**Computed band gap and volume per atom for crystals of space group I4/m**

The table lists the band gap and volume per atom of 12 crystals of space group I4/m, calculated with PW91 in SIESTA 5.4.2. The column for mean atomic mass is derived from the formula alone.

<table>
<tr><th>crystal</th><th>band gap (eV)</th><th>mean atomic mass (u)</th><th>volume per atom (Å³)</th></tr>
<tr><td>Sr2ZrHfO6</td><td>3.7</td><td>54.1</td><td>14.1</td></tr>
<tr><td>Sr2HfSnO6</td><td>3.6</td><td>56.8</td><td>14.0</td></tr>
<tr><td>Sr2HfTiO6</td><td>2.6</td><td>49.8</td><td>13.1</td></tr>
<tr><td>Sr2ZrTiO6</td><td>2.6</td><td>41.0</td><td>13.2</td></tr>
<tr><td>Sr2HfPbO6</td><td>1.8</td><td>65.7</td><td>14.7</td></tr>
<tr><td>Sr2ScVO6</td><td>1.4</td><td>36.7</td><td>12.5</td></tr>
<tr><td>Ti4O5</td><td>0.0</td><td>30.2</td><td>10.2</td></tr>
<tr><td>Sr2HfNbO6</td><td>0.0</td><td>54.3</td><td>13.7</td></tr>
<tr><td>Sr2TiMoS6</td><td>0.0</td><td>51.1</td><td>21.5</td></tr>
<tr><td>Sr2TiIrS6</td><td>0.0</td><td>60.8</td><td>21.0</td></tr>
<tr><td>Sr2TiRuS6</td><td>0.0</td><td>51.7</td><td>20.7</td></tr>
<tr><td>Sr2TiOsS6</td><td>0.0</td><td>60.6</td><td>21.0</td></tr>
</table>

Crystals with a higher mean atomic mass tend to have a larger volume per atom as well. Compare Sr2HfSnO6 and Sr2TiMoS6: mean atomic mass 56.8 u and 51.1 u, volume per atom 14.0 Å³ and 21.5 Å³. Despite the higher mean atomic mass, Sr2HfSnO6 has the smaller volume per atom. A further exception: Sr2HfPbO6 has the higher mean atomic mass (65.7 u against 60.6 u for Sr2TiOsS6), yet its volume per atom is smaller (14.7 Å³ against 21.0 Å³). Splitting the table into the 4 crystals that contain sulfur and the rest gives mean volumes per atom of 21.1 Å³ and 13.2 Å³.

Band gaps from PW91 typically fall below experimental values.